The table lists the volume per atom, elastic constant C13 and elastic constant C11 of 9 crystals of space group P6_3/mmc, calculated with MACE-MPA-0 in MACE.

```
crystal,volume per atom (Å³),C13 (GPa),C11 (GPa)
YTaN2,12.0,147.5,496.1
Zr3C2,15.9,60.1,326.1
ThPt3,19.2,128.2,285.1
Zn4Ga2O7,11.7,94.2,206.6
Ru2P3,14.6,88.8,138.1
Ti2InGe,19.2,93.9,105.1
ScInSe3,27.3,24.6,76.2
LuMg2,25.4,27.7,61.1
LiSnPb,27.0,8.9,43.9
```

The volume per atom and the elastic constant C13 broadly move in opposite directions across the table. An exception is ThPt3. With a larger volume per atom than Ru2P3 (19.2 Å³ and 14.6 Å³), it has the higher elastic constant C13 (128.2 GPa and 88.8 GPa). Of all entries, ScInSe3 has the largest volume per atom, at 27.3 Å³. Zn4Ga2O7 has the smallest, at 11.7 Å³.